**Calculated net spin moment per atom outside the frozen 4f shells and formation energy for crystals of three elements**

Here we report the net spin moment per atom outside the frozen 4f shells and formation energy for 10 crystals of three elements, all calculated with PBE using VASP.

```
crystal              net moment per atom, without frozen 4f (μB)  formation energy (eV/atom)
Pr2NiSi2 (C2/m)                                            0.002                       -0.70
Er9Fe10Ge10 (Immm)                                         0.000                       -0.55
TmCo3As3 (Pnma)                                            0.000                       -0.47
TbGa2Co3 (P6/mmm)                                          0.167                       -0.37
TmCo5Sb (Pnma)                                             0.886                       -0.18
Pr2Fe4Ge5 (Ibam)                                           0.792                       -0.18
Sm8Cd3Fe (P6_3mc)                                          0.000                       -0.15
DyV2B2 (Fddd)                                              0.000                       -0.14
Tm5Ni2B3 (R-3m)                                            0.000                        0.06
TmMg2Mn9 (P6_3/mmc)                                        0.462                        0.13
```

In these data, the formation energy does not follow the net spin moment per atom outside the frozen 4f shells in any clear way. The mean formation energy is -0.11 eV/atom among the 4 crystals that contain thulium and -0.35 eV/atom among the others. TmMg2Mn9 has the highest formation energy in the table, at 0.13 eV/atom, and Pr2NiSi2 has the lowest, at -0.70 eV/atom.